## Computed volume per atom, maximum zone-centre phonon frequency without LO shift and density in crystals that contain gallium

For this exercise I calculated the volume per atom, maximum zone-centre phonon frequency without LO shift and density of 12 crystals that contain gallium with LDA, running SIESTA 5.4.2, and collected the results in the table below. The mean atomic mass in the table is not a result of the calculations. It follows from the formula alone.

\begin{tabular}{lrrrrr}
\hline
crystal & structure & volume per atom (Å³) & max. phonon at Γ, no LO shift (cm⁻¹) & density (g/cm³) & mean atomic mass (u) \\
\hline
GaIn3 & Cmmm & 23.11 & 127.21 & 7.440 & 103.5 \\
AlGa2As2N & I-4m2 & 18.17 & 470.01 & 5.030 & 55.0 \\
Ga3Sb2P & Imm2 & 25.15 & 356.95 & 5.322 & 80.6 \\
GaInSb2 & P3m1 & 31.05 & 213.65 & 5.723 & 107.0 \\
Ga4Te2SeS & P3m1 & 25.74 & 304.83 & 5.203 & 80.6 \\
GaAs & rock salt & 18.57 & 128.09 & 6.468 & 72.3 \\
GaPbTe & R-3m & 30.69 & 219.17 & 7.295 & 134.8 \\
ScGaSb2 & P3m1 & 31.14 & 236.86 & 4.776 & 89.5 \\
GaInPt & half-Heusler & 19.21 & 170.01 & 10.938 & 126.5 \\
AlGa2As3 & I-4m2 & 22.47 & 381.43 & 4.818 & 65.2 \\
MgGa2Se4 & R-3m & 23.54 & 321.53 & 4.833 & 68.5 \\
AlGa2As3 & P3m1 & 22.53 & 372.25 & 4.806 & 65.2 \\
\hline
\end{tabular}

The maximum zone-centre phonon frequency without LO shift ranges from 127.21 cm⁻¹ for GaIn3 up to 470.01 cm⁻¹ for AlGa2As2N. Crystals with a higher mean atomic mass mostly have a lower maximum zone-centre phonon frequency without LO shift. There are exceptions, such as GaPbTe and GaIn3: GaPbTe has the higher mean atomic mass (134.8 u against 103.5 u), yet its maximum zone-centre phonon frequency without LO shift is higher (219.17 cm⁻¹ against 127.21 cm⁻¹). Averaged over the 3 crystals that contain aluminium, the maximum zone-centre phonon frequency without LO shift is 407.90 cm⁻¹, against 230.92 cm⁻¹ for the rest.